# Crystals of space group P3_221: calculated minimum direct gaps

The table below lists the minimum direct gaps of 8 crystals of space group P3_221, calculated with rev-vdW-DF2 in CP2K. The mean atomic mass requires no calculation, since it is determined by the formula alone.

```
crystal,mean atomic mass (u),minimum direct gap (eV)
S,32.1,1.9
HgSe,139.8,0.6
HgTe,164.1,0.6
Se,79.0,0.9
Te,127.6,0.5
SiO2,20.0,6.5
O,16.0,3.5
HgS,116.3,1.1
```

With 6.5 eV, the minimum direct gap of SiO2 is the largest in the table. That of Te, 0.5 eV, is the smallest. In general, a larger minimum direct gap goes with a lower mean atomic mass, although the trend is not strict.

The trend does not hold for HgTe and Te. Although the minimum direct gap of HgTe is larger, at 0.6 eV compared with 0.5 eV, its mean atomic mass is higher: 164.1 u against 127.6 u. Averaged over the 3 crystals that contain mercury, the minimum direct gap is 0.8 eV. For the remaining crystals the mean is 2.7 eV.